Band gap, density and volume per atom of crystals of three elements

Calculated values of band gap, density and volume per atom for 11 crystals of three elements are collected in the table. The calculations used LDA in CP2K 2026.2. Mean atomic masses are taken from the formula and are not results of the calculations.

```
crystal   structure  band gap (eV)  density (g/cm³)  mean atomic mass (u)  volume per atom (Å³)
Si8Ge7C       F-43m           0.00             4.06                  46.6                19.030
Si2GeC          R3m           0.00             4.05                  35.2                14.434
Mo2Te3Se         Pm           0.00             7.68                 108.9                23.566
Zn6CuO7         R3m           0.00             5.90                  40.6                11.409
HgPbTe2      P6_3mc           0.40             7.15                 165.7                38.469
B4PN3          Pmm2           0.44             2.34                  14.5                10.321
SnSeS            P1           0.49             5.50                  76.6                23.105
ZnCd3Se4         Pm           0.50             5.74                  89.8                26.000
ZnSnN2         R-3m           0.65             8.09                  53.0                10.886
MgCdTe2      Pmc2_1           1.42             4.88                  98.0                33.370
Mg3TeSe2     Cmc2_1           2.22             3.53                  59.7                28.105
```

Crystals with a larger volume per atom mostly have a higher mean atomic mass as well, though not without exceptions. Against the trend, the mean atomic mass of Si2GeC (35.2 u) is lower than that of ZnSnN2 (53.0 u), even though the volume per atom of Si2GeC is larger, 14.434 Å³ against 10.886 Å³. Of the crystals in the table, HgPbTe2 has the largest volume per atom, 38.469 Å³, and B4PN3 the smallest volume per atom, 10.321 Å³.